### Computed shear modulus, formation energy and Debye temperature in crystals that contain aluminium

The table below lists the shear modulus, formation energy and Debye temperature of 14 crystals that contain aluminium, all calculated with SevenNet-0 in SevenNet 0.13.0.

```
crystal               shear modulus (GPa)  formation energy (eV/atom)  elastic Debye temperature (K)
AlW2Mo3 (Pm)                         20.8                     −0.0729                         178.50
Al2GeSe (I-42d)                      17.2                     −0.3925                         254.75
AlGa2SbP2 (P3m1)                     24.2                     −0.3377                         281.75
Ti2Al3Cu (Cm)                        26.7                     −0.3855                         335.84
Al4CoNi2Ru (R-3m)                    45.9                     −0.6815                         387.38
K2LiAlF6 (Fm-3m)                     25.4                     −3.2006                         416.57
Lu2AlGaO6 (C2/m)                     82.8                     −2.9717                         475.97
ScAlIn2N4 (Cmmm)                     79.4                     −0.5388                         519.39
Sc6Al3Ga2BN12 (P31m)                 55.5                     −1.2361                         555.25
AlGa2F9 (P-3m1)                      58.3                     −2.8720                         570.41
LaLuAl2O6 (P4/mmm)                  108.8                     −3.2522                         582.41
YAlO3 (R32)                          73.5                     −3.1251                         582.86
Al3GaIn2N6 (P1)                      86.8                     −0.7825                         586.35
ScAl2N3 (I-4m2)                      69.2                     −1.4492                         671.96
```

On the whole, the Debye temperature is higher where the shear modulus is higher, although the trend is not strict. Not every pair follows this pattern. Although Lu2AlGaO6 has a higher shear modulus than AlGa2F9, 82.8 GPa versus 58.3 GPa, its Debye temperature of 475.97 K is lower than that of AlGa2F9, which is 570.41 K. LaLuAl2O6 and ScAl2N3 form one more exception. The shear modulus is higher for LaLuAl2O6 (108.8 GPa) than for ScAl2N3 (69.2 GPa), whereas the Debye temperature of LaLuAl2O6 is lower, with 582.41 K against 671.96 K for ScAl2N3. The mean shear modulus is 88.4 GPa among the 3 crystals that contain oxygen and 46.3 GPa among the remaining ones. Whether all of these crystals can be prepared is not something these calculations can show, and a number of them exist only on paper.